### A table of densities of states near the Fermi level for crystals of four elements

This table gives calculated values of densities of states near the Fermi level for 7 crystals of four elements. The calculations were done with r2SCAN-L in VASP. Before these calculations, the crystal structures were relaxed with a different method, r2SCAN+rVV10. Only the mean atomic mass column was not calculated in this way: it is taken from the formula. Calculations of this kind do not tell us whether all of these crystals can actually be made, and some exist only on paper.

```
crystal    structure  DOS within 0.2 eV of the Fermi level (states/eV per atom)  mean atomic mass (u)
ZnSn4PbN2      P-6m2                                                       0.31                 96.93
ZnGe4PbN2      P-6m2                                                       0.38                 73.89
AlSbAsP          R3m                                                       0.34                 63.66
Ti4ZnPbN2      P-6m2                                                       0.61                 61.51
BSbAsP           R3m                                                       0.23                 59.62
ZnSi4PbN2      P-6m2                                                       0.39                 51.62
Al3GaSbN3       P3m1                                                       0.13                 39.31
```

Of the crystals in the table, Ti4ZnPbN2 has the highest density of states near the Fermi level, at 0.61 states/eV per atom, and Al3GaSbN3 has the lowest, at 0.13 states/eV per atom. Knowing the mean atomic mass of a crystal in this table tells us little about its density of states near the Fermi level. Look at ZnSi4PbN2 0.39 states/eV per atom, ZnGe4PbN2 0.38 states/eV per atom, ZnSn4PbN2 0.31 states/eV per atom. Here one element is replaced by the next one down its group each time, and the density of states near the Fermi level goes down with every step. The 4 crystals that contain lead have a mean density of states near the Fermi level of 0.42 states/eV per atom, while the rest have a mean of 0.23 states/eV per atom.